**Table of point defects in crystals that contain carbon: outward shift of the neighbours, defect formation energy and maximum shift of a host atom**

With MACE-MPA-0 in MACE, the outward shift of the neighbours, defect formation energy and maximum shift of a host atom were calculated for 11 point defects in crystals that contain carbon. The results are listed in the table.

```
crystal,crystal structure,defect,mean outward shift of neighbours (Å),defect formation energy (eV),max. shift of a host atom (Å)
SiPbC2,P3m1,"Pb-on-Si antisite (site 1 of 2), cell of 32 atoms",0.279,2.94,0.405
Si2Ge3C,P3m1,"Si-on-C antisite, cell of 24 atoms",0.264,-1.55,0.312
SiC,Cm,"Si vacancy (site 5 of 5), cell of 29 atoms",0.256,2.42,0.782
NbGaC2,P6_3mc,"C vacancy (next to 3 Ga and 1 Nb), cell of 31 atoms",0.138,-0.78,0.246
TaNb5C2N4,Cm,"Nb vacancy (site 3 of 5), cell of 23 atoms",0.068,1.81,0.137
Ti4CN3,Cmmm,"Ti vacancy (next to 1 C and 5 N), cell of 31 atoms",0.068,4.41,0.081
ZrTiC2,P4/mmm,"Zr-on-Ti antisite, cell of 32 atoms",0.058,-0.26,0.061
Nb3CN2,P-6m2,"N-on-C antisite, cell of 24 atoms",-0.002,-2.07,0.026
TaWCN,Pmm2,"N-on-C antisite, cell of 32 atoms",-0.009,-0.64,0.018
Cr2W2CN,P4mm,"C-on-N antisite, cell of 24 atoms",-0.016,0.15,0.113
TiNbCN,P4/mmm,"Ti-on-Nb antisite, cell of 32 atoms",-0.033,-1.04,0.038
```

Of all entries, the outward shift of the neighbours of the Pb-on-Si antisite in SiPbC2 is largest (0.279 Å). That of the Ti-on-Nb antisite in TiNbCN is smallest (−0.033 Å). The maximum shift of a host atom and the outward shift of the neighbours tend to rise together. A larger maximum shift of a host atom is mostly found with a larger outward shift of the neighbours.

Against this tendency, the outward shift of the neighbours of the C-on-N antisite in Cr2W2CN (−0.016 Å) is smaller than that of the Zr-on-Ti antisite in ZrTiC2 (0.058 Å), although the C-on-N antisite in Cr2W2CN has a larger maximum shift of a host atom (0.113 Å against 0.061 Å). If only the 3 crystals that contain silicon are taken, the mean outward shift of the neighbours is 0.266 Å. For the others, the mean is 0.034 Å.